Silicon-doped crystals: change in volume per atom and maximum gap near the Fermi level

This table gives 14 silicon-doped crystals and their change in volume per atom and maximum gap near the Fermi level. All values come from r2SCAN+rVV10 calculations run in the unnamed plane-wave code.

| crystal | crystal structure | defect | change in volume (%) | max. gap near the Fermi level (eV) |
|---|---|---|---|---|
| Ga2In2Se3S | P3m1 | Si-doped, +1% biaxial strain in the (0001) plane, cell of 32 atoms | −0.382 | 0.51 |
| HfS3 | P2_1/m | Si-doped, cell of 32 atoms | 0.526 | 0.38 |
| AlGa2In3N6 | Cm | Si-doped, cell of 36 atoms | −0.611 | 1.06 |
| Ga5InN6 | P3m1 | Si-doped, cell of 36 atoms | −0.386 | 0.69 |
| InGaZnO4 | R3m | Si-doped, cell of 28 atoms | −0.361 | 1.78 |
| ZnGeO3 | R-3 | Si-doped, cell of 40 atoms | −1.092 | 3.39 |
| LaYAl2O6 | R32 | Si-doped, cell of 40 atoms | −0.870 | 4.84 |
| BN | zinc blende | Si-doped, cell of 54 atoms | 2.303 | 4.69 |
| GaAlAs2 | Pmn2_1 | Si-doped, cell of 32 atoms | 0.082 | 1.51 |
| Ga3In2As5 | R3m | Si-doped, cell of 30 atoms | −0.908 | 0.28 |
| Ga4CdO7 | C2/c | Si-doped, cell of 24 atoms | −0.267 | 2.69 |
| MgTe | wurtzite | Si-doped, cell of 36 atoms | −0.533 | 1.63 |
| PdN2O6 | P2_1/c | Si-doped, cell of 36 atoms | 2.254 | 0.76 |
| LiNbO3 | R3c | Si-doped, cell of 40 atoms | −0.428 | 3.30 |

In this table, the change in volume per atom and the maximum gap near the Fermi level show no clear relation. Averaged over the 4 crystals that contain nitrogen, the change in volume per atom is 0.890 %. Averaged over the others, it is −0.423 %. Among these crystals, the change in volume per atom is largest for Si-doped BN and smallest for Si-doped ZnGeO3. The values are 2.303 % and −1.092 %.